### Formation energy, lattice parameter a and density across crystals of space group P3m1

For 8 crystals of space group P3m1 I calculated the formation energy, lattice parameter a and density with PBE+D4, using VASP. The results are in the table below.

| crystal | formation energy (eV/atom) | a (Å) | density (g/cm³) |
|---|---|---|---|
| Bi6Te5Se | -0.227 | 4.39 | 8.303 |
| Ga3InS4 | -0.667 | 3.65 | 4.201 |
| BiTeI | -0.513 | 4.34 | 6.927 |
| Ga3InTe4 | -0.268 | 4.12 | 5.615 |
| Cu2SbI | 0.018 | 4.31 | 6.103 |
| Ga3InSe4 | -0.507 | 3.82 | 5.229 |
| Cu2SbBr | 0.015 | 4.01 | 5.837 |
| Sb6Te5Se | -0.132 | 4.26 | 6.611 |

Sorting by density puts the crystals roughly, but not exactly, in order of rising lattice parameter a. One exception is Cu2SbBr: its density is higher than that of Ga3InTe4 (5.837 g/cm³ against 5.615 g/cm³), yet its lattice parameter a is smaller (4.01 Å against 4.12 Å). I find a steady rise in density along Ga3InS4 4.201 g/cm³, Ga3InSe4 5.229 g/cm³, Ga3InTe4 5.615 g/cm³, as one element moves down its group.